# Computed values of volumes per atom across crystals that contain nitrogen

The table below lists the volumes per atom of 6 crystals that contain nitrogen, calculated with PBE+SOC in VASP. The column for mean atomic mass is computed from the formula of each crystal and is independent of the method used.

\begin{tabular}{lrrr}
\hline
crystal & structure & volume per atom (Å³) & mean atomic mass (u) \\
\hline
GdN & rock salt & 15.49 & 85.63 \\
V3RuN & Pm-3m & 12.02 & 53.58 \\
GaN & zinc blende & 11.76 & 41.87 \\
TaN & NiAs type & 10.94 & 97.48 \\
TaN & WC type & 10.92 & 97.48 \\
TaN & rock salt & 10.82 & 97.48 \\
\hline
\end{tabular}

In general, the mean atomic mass is lower where the volume per atom is larger, with some exceptions. Not every pair follows the trend, however. GdN has a larger volume per atom than GaN, with 15.49 Å³ compared with 11.76 Å³, but its mean atomic mass of 85.63 u is higher than the 41.87 u of GaN. The largest volume per atom in the table belongs to GdN (15.49 Å³), the smallest to TaN (rock salt) (10.82 Å³).